The table lists outward shift of the neighbours and gap between filled and empty levels for 13 tellurium vacancies, calculated at the PBE level with VASP.

```
crystal    crystal structure                                                defect  mean outward shift of neighbours (Å)  gap between filled and empty levels (eV)
Mg2TeS                 P-4m2                          Te vacancy, cell of 31 atoms                                -0.365                                       1.2
Li2GeTeO6                 R3                          Te vacancy, cell of 39 atoms                                 0.230                                       0.4
Ce2TeS2                P-3m1                          Te vacancy, cell of 29 atoms                                 0.231                                       0.0
Mg3TeSeS                P3m1                          Te vacancy, cell of 53 atoms                                -0.297                                       1.4
KNaTe                   Pnma                          Te vacancy, cell of 23 atoms                                -0.010                                       0.6
Cd2HgTe3               I-4m2  Te vacancy (next to 2 Cd and 2 Hg), cell of 29 atoms                                -0.206                                       0.6
Sc2Te2Se                   –                   Te vacancy, sheet, cell of 34 atoms                                 0.333                                       0.0
MgZnTe2                 P3m1           Te vacancy (next to 4 Zn), cell of 31 atoms                                -0.053                                       1.0
ZnHg4Te5                 R3m            Te vacancy (site 2 of 5), cell of 29 atoms                                 0.122                                       0.0
ZnCdTe2                 P3m1  Te vacancy (next to 1 Cd and 3 Zn), cell of 35 atoms                                -0.048                                       0.9
Cs2Te3                Cmc2_1            Te vacancy (7-fold site), cell of 29 atoms                                -0.301                                       0.5
Cd4TeSe3                P3m1                          Te vacancy, cell of 31 atoms                                -0.267                                       0.6
Na5AgTeO2             P4/mmm                          Te vacancy, cell of 35 atoms                                 0.035                                       0.1
```

Despite similar outward shifts of the neighbours, -0.297 Å and -0.301 Å, the gap between filled and empty levels of the Te vacancy in Mg3TeSeS (1.4 eV) differs clearly from that of the Te vacancy in Cs2Te3 (0.5 eV). A larger outward shift of the neighbours tends to go with a smaller gap between filled and empty levels. An exception is the Te vacancy in MgZnTe2: its outward shift of the neighbours is larger than that of the Te vacancy in Cs2Te3 (-0.053 Å against -0.301 Å), yet its gap between filled and empty levels is larger (1.0 eV against 0.5 eV). The Te vacancy in ZnCdTe2 likewise departs from the trend relative to the Te vacancy in Cd2HgTe3, combining a larger outward shift of the neighbours (-0.048 Å vs. -0.206 Å) with a larger gap between filled and empty levels (0.9 eV vs. 0.6 eV). The 3 crystals that contain magnesium have a mean gap between filled and empty levels of 1.2 eV, against 0.4 eV for the rest.